## Lattice parameter c, minimum optical phonon frequency and lattice parameter b of crystals of space group Pmmm that contain arsenic

The table below holds 6 crystals of space group Pmmm that contain arsenic. Its columns give the lattice parameter c, minimum optical phonon frequency and lattice parameter b. The values come from calculations with SevenNet-l3i5 in SevenNet 0.13.0.

```json
[
  {"crystal": "AlCuSnAs2", "c (Å)": 7.4554, "min. optical phonon at Γ (cm⁻¹)": -55.01, "b (Å)": 4.437},
  {"crystal": "AlCuPbAs2", "c (Å)": 7.4331, "min. optical phonon at Γ (cm⁻¹)": -51.67, "b (Å)": 4.969},
  {"crystal": "AlCuGeAs2", "c (Å)": 7.3243, "min. optical phonon at Γ (cm⁻¹)": -49.36, "b (Å)": 3.695},
  {"crystal": "ZnAlCuAs2", "c (Å)": 6.9762, "min. optical phonon at Γ (cm⁻¹)": 40.16, "b (Å)": 3.910},
  {"crystal": "MgAlCuAs2", "c (Å)": 6.9281, "min. optical phonon at Γ (cm⁻¹)": -36.28, "b (Å)": 4.257},
  {"crystal": "Sc2ZrAs2S2", "c (Å)": 5.4029, "min. optical phonon at Γ (cm⁻¹)": 49.49, "b (Å)": 5.306}
]
```

Of all crystals in the table, AlCuSnAs2 has the largest lattice parameter c, at 7.4554 Å. The smallest lattice parameter c belongs to Sc2ZrAs2S2, at 5.4029 Å. Look at the lattice parameter c and the minimum optical phonon frequency side by side. Where the lattice parameter c is larger, the minimum optical phonon frequency is mostly lower.

One exception is ZnAlCuAs2 against MgAlCuAs2. ZnAlCuAs2 has the larger lattice parameter c (6.9762 Å against 6.9281 Å). Yet its minimum optical phonon frequency is higher: 40.16 cm⁻¹ against -36.28 cm⁻¹. Down one group, in the series AlCuGeAs2 7.3243 Å, AlCuSnAs2 7.4554 Å, AlCuPbAs2 7.4331 Å, the lattice parameter c does not follow a single direction.

Negative values in the phonon table are not physical frequencies. They represent imaginary frequencies. An imaginary frequency tells us that the structure cannot remain stable as it is.